**A table of point defects in crystals that contain silicon with their gap between filled and empty levels, maximum shift of a host atom and outward shift of the neighbours**

Below are 9 point defects in crystals that contain silicon. Their gap between filled and empty levels, maximum shift of a host atom and outward shift of the neighbours come from r2SCAN+rVV10 calculations carried out in the unnamed code.

\begin{tabular}{lrrrrr}
\hline
crystal & crystal structure & defect & gap between filled and empty levels (eV) & max. shift of a host atom (Å) & mean outward shift of neighbours (Å) \\
\hline
Si9Sn & R3m & Sn-on-Si antisite (site 9 of 9), cell of 30 atoms & 0.1 & 0.170 & 0.2 \\
Tl2SiF6 & Fm-3m & Tl vacancy, cell of 35 atoms & 0.2 & 0.284 & 0.2 \\
SiGe & zinc blende & Ge vacancy, cell of 53 atoms & 0.0 & 0.192 & -0.2 \\
ZrHf2Si4SnO16 & Immm & Si vacancy (site 2 of 2), cell of 23 atoms & 0.3 & 0.644 & 0.3 \\
InCuSiSe4 & I-4 & In-on-Cu antisite, cell of 35 atoms & 0.8 & 0.524 & 0.5 \\
GeSiC2 & P-6m2 & Ge vacancy, cell of 35 atoms & 0.0 & 0.119 & -0.1 \\
Cs2SiF6 & Fm-3m & Cs vacancy, cell of 35 atoms & 0.0 & 0.061 & 0.1 \\
Cd2SiGeO6 & R3 & Cd-on-Ge antisite, cell of 40 atoms & 0.7 & 0.280 & 0.2 \\
Si3Ge & P3m1 & Si vacancy (next to 4 Si), cell of 71 atoms & 0.0 & 2.250 & -0.6 \\
\hline
\end{tabular}

A larger outward shift of the neighbours tends to go with a larger gap between filled and empty levels in this table. The Si vacancy in ZrHf2Si4SnO16 and the Cd-on-Ge antisite in Cd2SiGeO6 go against this tendency: the Si vacancy in ZrHf2Si4SnO16 has the larger outward shift of the neighbours (0.3 Å against 0.2 Å), yet its gap between filled and empty levels, 0.3 eV, is smaller than that of the Cd-on-Ge antisite in Cd2SiGeO6, 0.7 eV.